Distance to the site's neighbours, substitution energy, change in volume per atom and density of states near the Fermi level computed for strontium-doped crystals

For 6 strontium-doped crystals, the table reports the distance to the site's neighbours, substitution energy, change in volume per atom and density of states near the Fermi level, computed at the PBE level in GPAW.

```
crystal     crystal structure                                                               defect  mean distance to neighbours (Å)  substitution energy (eV)  change in volume (%)  DOS within 0.4 eV of the Fermi level (states/eV per atom)
K                         bcc                                           Sr-doped, cell of 32 atoms                            4.504                       0.4                -0.890                                                      0.807
BaSi2               CdI2 type                                           Sr-doped, cell of 27 atoms                            3.287                       0.1                -0.657                                                      0.321
La3Si2                 P4/mbm                                           Sr-doped, cell of 30 atoms                            3.279                       0.3                 0.538                                                      0.979
LiZnSb                   Pmmn  Sr-doped, +0.5% biaxial strain in the (100) plane, cell of 24 atoms                            3.221                      -0.4                 4.835                                                      0.127
YGa5Co                 P4/mmm                                           Sr-doped, cell of 28 atoms                            3.052                       1.6                 2.056                                                      0.346
Ca2ZnGe3H2                 Pm                                           Sr-doped, cell of 32 atoms                            2.538                      -0.1                 1.302                                                      0.066
```

The change in volume per atom ranges from -0.890 % for Sr-doped K to 4.835 % for Sr-doped LiZnSb. Across the table, the distance to the site's neighbours mostly falls as the change in volume per atom rises, though not in every case. The tendency does not hold for Sr-doped LiZnSb and Sr-doped Ca2ZnGe3H2. Although the change in volume per atom of Sr-doped LiZnSb is larger (4.835 % compared with 1.302 %), its distance to the site's neighbours, 3.221 Å, is larger than that of Sr-doped Ca2ZnGe3H2, 2.538 Å. Only neutral defects are included, and the energies assume that atoms are exchanged with the pure elements.